The table lists the Fermi velocities of 7 crystals that contain nitrogen, calculated with PBE+D3 in Quantum ESPRESSO. Before these calculations, the structures were relaxed using PBE+D3(BJ). No calculation is needed for the mean atomic mass: the formula gives it.

```json
[
  {"crystal": "ZnSiN2", "structure": "P-6m2", "mean Fermi velocity (×10⁵ m/s)": 3.47, "mean atomic mass (u)": 30.37},
  {"crystal": "In2PN", "structure": "P-6m2", "mean Fermi velocity (×10⁵ m/s)": 2.29, "mean atomic mass (u)": 68.66},
  {"crystal": "InAuNF", "structure": "R3m", "mean Fermi velocity (×10⁵ m/s)": 1.85, "mean atomic mass (u)": 86.20},
  {"crystal": "ZnSnN2", "structure": "P-6m2", "mean Fermi velocity (×10⁵ m/s)": 2.82, "mean atomic mass (u)": 53.03},
  {"crystal": "B2SbN", "structure": "Cmm2", "mean Fermi velocity (×10⁵ m/s)": 6.53, "mean atomic mass (u)": 39.35},
  {"crystal": "InCuNF", "structure": "R3m", "mean Fermi velocity (×10⁵ m/s)": 1.92, "mean atomic mass (u)": 52.84},
  {"crystal": "ZnGeN2", "structure": "P-6m2", "mean Fermi velocity (×10⁵ m/s)": 3.17, "mean atomic mass (u)": 41.51}
]
```

At the extremes of Fermi velocity stand B2SbN with 6.53 ×10⁵ m/s and InAuNF with 1.85 ×10⁵ m/s. In most pairs of crystals, the one with the higher Fermi velocity has the lower mean atomic mass. Compare In2PN and InCuNF: the Fermi velocity is 2.29 ×10⁵ m/s against 1.92 ×10⁵ m/s, so higher for In2PN, but the mean atomic mass of In2PN, 68.66 u, is higher than the 52.84 u of InCuNF.